## Films with (101) faces compared by mean nearest-neighbour distance and surface energy

The table lists the mean nearest-neighbour distance and surface energy of 6 films with (101) faces, which we calculate with PET-MAD-S 1.6 in UPET.

| crystal | crystal structure | film | mean nearest-neighbour distance (Å) | surface energy (J/m²) |
|---|---|---|---|---|
| ZnGa2S4(101) | I-42m | 18.6 Å | 2.26 | 0.626 |
| BaRh2As2(101) | I4/mmm | 7.7 Å | 2.58 | 0.882 |
| TiO2(101) | rutile | 10.0 Å | 1.84 | 1.188 |
| In2Ag(101) | I4/mcm | 10.8 Å | 2.88 | 0.559 |
| BaZn2As2(101) | I4/mmm | 3.9 Å | 2.58 | 0.596 |
| PdPb2(101) | I4/mcm | 11.3 Å | 2.85 | 0.583 |

The surface energy ranges from 0.559 J/m² for In2Ag(101) to 1.188 J/m² for TiO2(101). A larger mean nearest-neighbour distance largely goes together with a lower surface energy, though not for every pair of crystals. Compared with ZnGa2S4(101), BaRh2As2(101) has a larger mean nearest-neighbour distance (2.58 Å against 2.26 Å) but a higher surface energy (0.882 J/m² against 0.626 J/m²), contrary to the trend.